I calculated the formation energy, effective hole mass, mean nearest-neighbour distance and minimum direct gap of 11 crystals of space group I4/mmm that contain oxygen with r2SCAN in the unnamed plane-wave code, and the table below lists the results.

\begin{tabular}{lrrrr}
\hline
crystal & formation energy (eV/atom) & hole mass (mₑ) & mean nearest-neighbour distance (Å) & minimum direct gap (eV) \\
\hline
Sr4Hf3O10 & -3.545 & 1.43 & 2.196 & 4.458 \\
Na2La2Si3O10 & -2.952 & 1.28 & 1.892 & 4.333 \\
Li2La2Si3O10 & -2.958 & 1.27 & 1.834 & 4.252 \\
CaO2 & -2.081 & 2.02 & 1.806 & 3.699 \\
BaO2 & -2.088 & 2.87 & 1.883 & 2.693 \\
Mg3In2O5F2 & -2.147 & 0.76 & 2.057 & 2.038 \\
La2Ag2Si3O10 & -2.587 & 1.96 & 1.910 & 2.001 \\
Ba3In2O6 & -2.414 & 0.91 & 2.253 & 1.968 \\
Ba8As4H2O & -1.397 & 0.44 & 2.841 & 0.990 \\
Ba2Sr2P2O & -1.805 & 0.36 & 2.812 & 0.932 \\
In2Sn3O6 & -1.111 & 0.67 & 2.143 & 0.405 \\
\hline
\end{tabular}

The formation energy of In2Sn3O6, -1.111 eV/atom, is the highest formation energy here, while that of Sr4Hf3O10, -3.545 eV/atom, is the lowest formation energy. I see a tendency for the formation energy to be lower where the minimum direct gap is larger. CaO2 and La2Ag2Si3O10 do not fit the trend: minimum direct gap 3.699 eV against 2.001 eV, yet formation energy -2.081 eV/atom against -2.587 eV/atom, so the formation energy of CaO2 is higher. The 3 crystals that contain lanthanum have a mean formation energy of -2.832 eV/atom, the others one of -2.074 eV/atom.